Maximum gap near the Fermi level, outward shift of the neighbours and maximum shift of a host atom, calculated for point defects in crystals that contain silicon

Using r2SCAN in the unnamed plane-wave code, the maximum gap near the Fermi level, outward shift of the neighbours and maximum shift of a host atom were calculated for 10 point defects in crystals that contain silicon, and the results are tabulated below.

```
crystal     crystal structure                                            defect  max. gap near the Fermi level (eV)  mean outward shift of neighbours (Å)  max. shift of a host atom (Å)
Si4SnC5                 I-4m2  Si-on-C antisite (site 3 of 3), cell of 50 atoms                               0.846                                 0.254                           0.27
ThHfSi2O8               I-4m2        Si vacancy (site 1 of 2), cell of 35 atoms                               3.394                                -0.236                           0.57
TiSiN2O                    Cc               Si-on-Ti antisite, cell of 40 atoms                               2.790                                -0.158                           0.22
SiS2                    I-42d                Si-on-S antisite, cell of 24 atoms                               1.509                                 0.018                           0.18
Zn2SiGeAs4                I-4        Zn vacancy (site 1 of 2), cell of 39 atoms                               0.989                                -0.219                           0.23
Si2GeO6                    C2                      Ge vacancy, cell of 35 atoms                               3.334                                 0.025                           0.18
Si9Ge                      Cm        Si vacancy (site 2 of 9), cell of 29 atoms                               0.239                                -0.119                           0.15
TiSi2O6                  C222                      Si vacancy, cell of 35 atoms                               3.003                                -0.295                           1.18
Si3GeO8                  Cmmm         O vacancy (site 3 of 3), cell of 23 atoms                               4.163                                -0.167                           0.66
SiGe              zinc blende               Si-on-Ge antisite, cell of 32 atoms                               0.792                                -0.034                           0.03
```

As a tendency, a larger maximum gap near the Fermi level goes with a larger maximum shift of a host atom. Compare the Ge vacancy in Si2GeO6 with the Si-on-C antisite in Si4SnC5: the maximum gap near the Fermi level is 3.334 eV against 0.846 eV, so larger for the Ge vacancy in Si2GeO6, while the maximum shift of a host atom of the Ge vacancy in Si2GeO6 is smaller, 0.18 Å against 0.27 Å. The maximum gap near the Fermi level of the O vacancy in Si3GeO8 is the largest in the table, at 4.163 eV, and that of the Si vacancy in Si9Ge the smallest, at 0.239 eV.